Calculations with PET-OMat-S in UPET give the elastic constant C33, elastic constant C44 and mean nearest-neighbour distance listed below for 8 crystals that contain germanium.

```
crystal      structure  C33 (GPa)  C44 (GPa)  mean nearest-neighbour distance (Å)
MgCo6Si3Ge3      P-6m2        415       74.5                                 2.38
CuGeP2           I-42d        103       31.3                                 2.29
LuCo2GeSn         I4mm        156       53.8                                 2.50
NaRhGe3           I4mm        109       14.6                                 2.61
PdWGe            P-62m        264       93.2                                 2.51
Fe6CoGe         P4/mmm        172      113.2                                 2.46
Cd3Ge3B2C2       P-6m2        107       11.8                                 2.22
Ge2Pb3C          I-4m2         61       27.7                                 2.59
```

Within this table, the elastic constant C33 and the mean nearest-neighbour distance appear to be unrelated. These calculations say nothing about whether each crystal can be made. Some of them exist only on paper.